Below are 12 crystals of space group P4/mmm with their volume per atom and minimum direct gap. All values were calculated with MS2 using VASP.

```
crystal     volume per atom (Å³)  minimum direct gap (eV)
TaAlSn2O6                 11.906                     1.12
ScInN2                    12.080                     1.03
Sr2TiSnO6                 12.723                     3.39
Sr2HfTiO6                 12.897                     2.88
Sr2ZrTiO6                 13.121                     2.82
Hf2TiPb3O9                13.254                     1.95
Ba2HfGeO6                 13.263                     2.07
Ba2TiSnO6                 13.403                     2.44
SrCaHf2O6                 13.622                     4.34
SrHf2SnO6                 13.763                     3.14
BaSrHf2O6                 14.068                     4.18
Ca3BN3                    14.703                     0.49
```

Values of minimum direct gap range from 0.49 eV for Ca3BN3 to 4.34 eV for SrCaHf2O6. Sorting by volume per atom does not bring the minimum direct gap into any clear order. The mean minimum direct gap is 3.46 eV over the 6 crystals that contain strontium and 1.52 eV over the remainder.